For 10 sheets that contain hafnium, the electron affinity and band gap were calculated with r2SCAN using GPAW and are given below. Prior to these calculations, the structures were relaxed with PBE+D3(BJ).

```
crystal                    form  electron affinity (eV)  band gap (eV)
HfO2                   2 layers                    2.99           5.25
HfS2               single layer                    5.11           1.55
ZrHfS4             single layer                    5.26           1.43
HfSnSe4            single layer                    5.19           0.90
Hf2TiS6                2 layers                    5.66           0.76
HfSe2                  3 layers                    5.07           0.72
HfSn3Se8           single layer                    5.79           0.33
Hf2TiSe6           single layer                    5.25           0.32
Hf3Te2SeS3             2 layers                    4.80           0.29
HfTeS       parallel, S over Hf                    5.24           0.23
```

Values of electron affinity extend from 2.99 eV, calculated for HfO2, up to 5.79 eV, calculated for HfSn3Se8. No consistent connection is found here between electron affinity and band gap.